## Films with (0001) faces: net spin moment per atom and density of states near the Fermi level

For 8 films with (0001) faces, the net spin moment per atom and density of states near the Fermi level shown below come from calculations with PBEsol, run in FLEUR.

| crystal | crystal structure | film | net moment per atom (μB) | DOS within 0.2 eV of the Fermi level (states/eV per atom) |
|---|---|---|---|---|
| Pr(0001) | – | 8 Å, Pr at the surface | 2.085 | 6.0 |
| Ce2SeO2(0001) | – | 12 Å, Se at the surface | 0.320 | 2.0 |
| Hf2Ti9In(0001) | – | 7 Å, Hf at the surface | 0.360 | 1.8 |
| NiAgAu(0001) | – | 14 Å, Ni at the surface | 0.178 | 1.3 |
| CoNiPt(0001) | – | 12 Å, Pt at the surface | 0.878 | 1.1 |
| Fe3Sn(0001) | P6_3/mmc | 4.3 Å | 1.823 | 1.1 |
| Co2Pd(0001) | – | 12 Å, Pd at the surface | 1.177 | 0.9 |
| Co(0001) | – | 8 Å, Co at the surface | 1.658 | 0.8 |

As for density of states near the Fermi level and net spin moment per atom, the table gives no sign that one tracks the other. Looking at net spin moment per atom alone, Pr(0001) leads with 2.085 μB, and NiAgAu(0001) trails with 0.178 μB.